The distance to the site's neighbours, maximum gap near the Fermi level and change in volume per atom listed here for 7 point defects in crystals that contain zinc are calculated values (PBEsol, VASP).

| crystal | crystal structure | defect | mean distance to neighbours (Å) | max. gap near the Fermi level (eV) | change in volume (%) |
|---|---|---|---|---|---|
| Mg2ZnO3 | I4/mmm | 25% Li, +1.6% biaxial strain in the (001) plane | 2.14 | 2.91 | -1.88 |
| ZnS | P6_3mc | 4.17% F | 2.23 | 1.32 | -0.50 |
| Mg5ZnO6 | C2/m | 10% Au | 2.28 | 0.66 | 4.40 |
| Zn3Te2Se | P3m1 | 5.56% Ga | 2.71 | 0.61 | 0.94 |
| MgZnCd2Te4 | I-4 | 25% Bi | 2.81 | 0.52 | 1.32 |
| MgZn3O4 | P3m1 | 4.17% Sn | 2.18 | 0.44 | 1.45 |
| Cu2ZnSnS4 | I-4 | Cr-doped, cell of 32 atoms | 2.22 | 0.31 | -2.43 |

No consistent trend links maximum gap near the Fermi level and distance to the site's neighbours in these data. Of all entries, Mg2ZnO3 with 25% Li reaches the largest maximum gap near the Fermi level, 2.91 eV, while Cr-doped Cu2ZnSnS4 has the smallest maximum gap near the Fermi level, 0.31 eV.